# Films with (001) faces and their band gap and electron affinity

Here we look at 7 films with (001) faces. For each one, PBE calculations in CP2K gave the band gap and electron affinity shown in the table. The crystal structures were relaxed beforehand with another method, PBEsol.

| crystal | crystal structure | film | band gap (eV) | electron affinity (eV) |
|---|---|---|---|---|
| Ag2CO3(001) | P2_1/m | 9.8 Å | 1.19 | 5.00 |
| OsSe2(001) | Pa-3 | 5.9 Å | 0.23 | 4.49 |
| Sc2TaNbO8(001) | Immm | 10.3 Å | 2.13 | 4.87 |
| AlGaO3(001) | C2/m | 5.6 Å | 2.14 | 4.68 |
| GaCl2(001) | Pnna | 4.7 Å | 4.13 | 2.72 |
| LiAlO2(001) | P4_12_12 | 4.7 Å | 3.51 | 2.65 |
| Na3PS4(001) | – | 14 Å, S at the surface | 2.44 | 3.36 |

Compare the band gap and electron affinity columns: a larger band gap tends to go with a smaller electron affinity. One pair that goes against it is Sc2TaNbO8(001) (band gap 2.13 eV, electron affinity 4.87 eV) and OsSe2(001) (band gap 0.23 eV, electron affinity 4.49 eV). Sc2TaNbO8(001) has the larger band gap, yet its electron affinity is larger. Ag2CO3(001) has the largest electron affinity, 5.00 eV, and LiAlO2(001) the smallest, 2.65 eV.